Crystals that contain calcium compared by band gaps

This section collects band gaps for 9 crystals that contain calcium. The values are results of PBE0@PBE calculations carried out with GPAW 26.7.0. Structural relaxation had been done separately, with PBE, prior to the calculations reported here. Note on the table: the mean atomic mass follows from the formula and is not an output of the calculations.

| crystal | band gap (eV) | mean atomic mass (u) |
|---|---|---|
| CaH2 (Pnma) | 4.87 | 14.0 |
| CaLiAlF6 (P-31c) | 10.66 | 20.9 |
| Ca2SbPO6 (Fm-3m) | 3.72 | 32.9 |
| K2Ca2AsP (P4mm) | 2.76 | 44.0 |
| BaCaZr2O6 (Fm-3m) | 5.81 | 45.6 |
| CaHI (P6_3/mmc) | 4.38 | 56.0 |
| Ca2Pt3O8 (R-3m) | 3.49 | 61.0 |
| CaPt3PbO8 (R3m) | 2.45 | 73.9 |
| CaCdSbI (Pmm2) | 2.35 | 100.3 |

Among these crystals, CaLiAlF6 has the largest band gap (10.66 eV), while CaCdSbI has the smallest (2.35 eV). When the crystals are compared pairwise, the one with the larger band gap mostly has the lower mean atomic mass. Not every pair follows the rule. For BaCaZr2O6 the band gap is 5.81 eV and for Ca2SbPO6 it is 3.72 eV, yet the mean atomic mass of BaCaZr2O6 (45.6 u) is higher than that of Ca2SbPO6 (32.9 u). A further exception appears for CaHI and K2Ca2AsP. Here CaHI has a larger band gap, 4.38 eV compared with 2.76 eV, but a mean atomic mass that is higher, 56.0 u compared with 44.0 u.